Calculated elastic constant C33, elastic constant C13 and transverse speed of sound of crystals of four elements

You'll find 9 crystals of four elements listed below together with their elastic constant C33, elastic constant C13 and transverse speed of sound, each calculated with PBEsol using VASP.

| crystal | C33 (GPa) | C13 (GPa) | transverse speed of sound (km/s) |
|---|---|---|---|
| GaB2PN2 (I-4m2) | 414.97 | 136 | 6.144 |
| LuGaIn2O6 (P-6m2) | 240.90 | 105 | 2.735 |
| Zr3Al3Cu2Pd (P-62m) | 202.12 | 108 | 3.334 |
| Mg2Zn3SeS4 (R3m) | 114.06 | 43 | 2.627 |
| GeSb2Te2Se2 (R-3m) | 85.72 | 48 | 2.246 |
| K3Mo2IO7 (P6_3/mmc) | 83.21 | 16 | 1.526 |
| GaCuSiSe4 (I-4) | 66.88 | 37 | 2.268 |
| SrLi2GeS4 (I-42m) | 57.52 | 30 | 2.839 |
| Cs2AgAsCl6 (P4/mmm) | 37.14 | 15 | 1.938 |

If you compare two crystals, the one with the higher elastic constant C13 usually has the higher transverse speed of sound as well. GeSb2Te2Se2 goes against this: its elastic constant C13 is higher than that of SrLi2GeS4 (48 GPa against 30 GPa), yet its transverse speed of sound is lower (2.246 km/s against 2.839 km/s). The transverse speed of sound is highest for GaB2PN2, at 6.144 km/s, and lowest for K3Mo2IO7, at 1.526 km/s.